The following table gives the electron affinity, band gap and mean nearest-neighbour distance of 7 films with (010) faces, as calculated in Quantum ESPRESSO with LDA.

| crystal | crystal structure | film | electron affinity (eV) | band gap (eV) | mean nearest-neighbour distance (Å) |
|---|---|---|---|---|---|
| Sc2TiSiO7(010) | Cm | 12.9 Å | 2.7 | 3.84 | 1.7613 |
| HfTiO4(010) | Pc | 9.8 Å | 4.4 | 3.65 | 1.8829 |
| ZrPbS3(010) | Pnma | 3.7 Å | 4.3 | 2.02 | 2.4454 |
| ScInN2(010) | Pmmn | 9.0 Å | 2.9 | 1.51 | 2.2117 |
| Pb2SeS(010) | C2/m | 8.4 Å | 3.8 | 1.03 | 2.7486 |
| ZnCd2Te2S(010) | Imm2 | 6.5 Å | 4.4 | 0.83 | 2.5417 |
| Al2Ga3P5(010) | Cm | 5.7 Å | 5.4 | 0.32 | 2.3189 |

The largest mean nearest-neighbour distance in the table belongs to Pb2SeS(010) (2.7486 Å), and the smallest belongs to Sc2TiSiO7(010) (1.7613 Å). The band gap and the mean nearest-neighbour distance mostly move in opposite directions. A crystal with a larger band gap usually has a smaller mean nearest-neighbour distance. Compare Pb2SeS(010) and Al2Ga3P5(010): the band gap is larger for Pb2SeS(010) (1.03 eV as opposed to 0.32 eV), yet the mean nearest-neighbour distance of Pb2SeS(010) is larger, at 2.7486 Å against 2.3189 Å.